Calculated distance to the site's neighbours and change in volume per atom, magnesium-doped crystals

The table lists the distance to the site's neighbours and change in volume per atom of 10 magnesium-doped crystals. All values were calculated with PBEsol in VASP.

```
crystal      crystal structure                      defect  mean distance to neighbours (Å)  change in volume (%)
Si4GeC                      Pm  Mg-doped, cell of 36 atoms                             2.20                   1.6
Si4Ge                     R-3m  Mg-doped, cell of 30 atoms                             2.55                   1.5
Li3Ag                 P6_3/mmc  Mg-doped, cell of 24 atoms                             2.89                   1.2
Al2Ga2SbAs3               Fmm2  Mg-doped, cell of 32 atoms                             2.60                   0.8
NaLiNb2O6                   R3  Mg-doped, cell of 40 atoms                             2.15                  −0.2
In7Pt3                   Im-3m  Mg-doped, cell of 40 atoms                             2.78                  −0.4
GaInP2                    P3m1  Mg-doped, cell of 32 atoms                             2.48                  −0.5
Al2GaIn3As6               P3m1  Mg-doped, cell of 36 atoms                             2.56                  −0.6
Cu2ZnSnSe4               I-42m  Mg-doped, cell of 40 atoms                             2.55                  −0.7
GaInO3                     R32  Mg-doped, cell of 40 atoms                             2.13                  −1.1
```

No clear connection between the change in volume per atom and the distance to the site's neighbours appeared in these data. The distance to the site's neighbours was largest for Mg-doped Li3Ag and smallest for Mg-doped GaInO3, with values of 2.89 Å and 2.13 Å.